The table below lists the elastic constant C12 and minimum direct gap of 6 crystals that contain zinc, calculated with r2SCAN+D3(BJ) in the unnamed plane-wave code.

```
crystal	structure	C12 (GPa)	minimum direct gap (eV)
Sc3ZnGaCdO8	R3m	130	3.33
ZnGaIn3CdO8	R3m	129	1.85
Zn3CdTe4	P-43m	40	1.61
Zn3CdSe4	P-43m	54	1.64
Zn3CdS4	P-43m	65	2.36
Sc2ZnO4	spinel	127	3.69
```

Of the crystals in the table, Sc2ZnO4 has the largest minimum direct gap (3.69 eV) and Zn3CdTe4 the smallest (1.61 eV). A higher elastic constant C12 generally goes together with a larger minimum direct gap in this table. Sc3ZnGaCdO8 and Sc2ZnO4 run against this tendency. Sc3ZnGaCdO8 has the higher elastic constant C12 of the two (130 GPa against 127 GPa), yet its minimum direct gap is smaller (3.33 eV against 3.69 eV). For the 3 entries that contain oxygen, the minimum direct gap averages 2.96 eV. The remaining entries average 1.87 eV.